## Crystals that contain oxygen: Debye temperature and density

For 8 crystals that contain oxygen, the Debye temperature and density below were computed with MACE-MPA-0 using MACE.

| crystal | structure | elastic Debye temperature (K) | density (g/cm³) |
|---|---|---|---|
| Ga2CuO4 | spinel | 441 | 5.910 |
| CaZnO2 | Cmmm | 277 | 3.636 |
| SrCaPt6O8 | Pm-3 | 324 | 11.657 |
| Na2CdSnO4 | P-6m2 | 297 | 4.585 |
| Mg2NiO3 | Immm | 740 | 4.472 |
| MnZn3O4 | Pm-3m | 447 | 6.176 |
| Mg3CuO4 | Pm-3m | 739 | 4.338 |
| SrHf2PbO6 | Fm-3m | 445 | 8.683 |

Sorting by density gives no clear order in Debye temperature.